For 11 films with (10-10) faces I ran PBE calculations in Quantum ESPRESSO. The table shows the resulting electron affinity, ionisation energy and band gap. Before these calculations, the geometries had already been relaxed with PBEsol.

```
crystal         crystal structure                    film  electron affinity (eV)  ionisation energy (eV)  band gap (eV)
GaP(10-10)                      –  10 Å, P at the surface                    3.83                    5.22            1.4
SiGe(10-10)              wurtzite         6.8 Å, H-capped                    3.49                    4.55            1.1
CdSe(10-10)              wurtzite                   3.7 Å                    3.81                    5.53            1.7
BP(10-10)                wurtzite                  11.0 Å                    4.46                    5.00            0.5
Li3P(10-10)              P6_3/mmc                  14.6 Å                    3.49                    3.85            0.4
InP(10-10)               wurtzite                  14.4 Å                    4.16                    5.13            1.0
Sc2GaN3(10-10)                  –  8 Å, Sc at the surface                    3.36                    4.20            0.8
SiO2(10-10)                     –   7 Å, O at the surface                    5.19                    7.37            2.2
SiC(10-10)                 P6_3mc        10.7 Å, H-capped                    2.44                    5.02            2.6
LiAgCl2(10-10)               R-3m                   6.5 Å                    4.55                    5.90            1.4
AlAs(10-10)              wurtzite                  10.4 Å                    3.81                    5.35            1.5
```

I see a tendency for a higher ionisation energy to come with a larger electron affinity, with a few entries that don't follow it. It doesn't hold for every pair. For CdSe(10-10) I get an ionisation energy of 5.53 eV and an electron affinity of 3.81 eV, for BP(10-10) an ionisation energy of 5.00 eV and an electron affinity of 4.46 eV, so CdSe(10-10) has the higher ionisation energy but its electron affinity is smaller.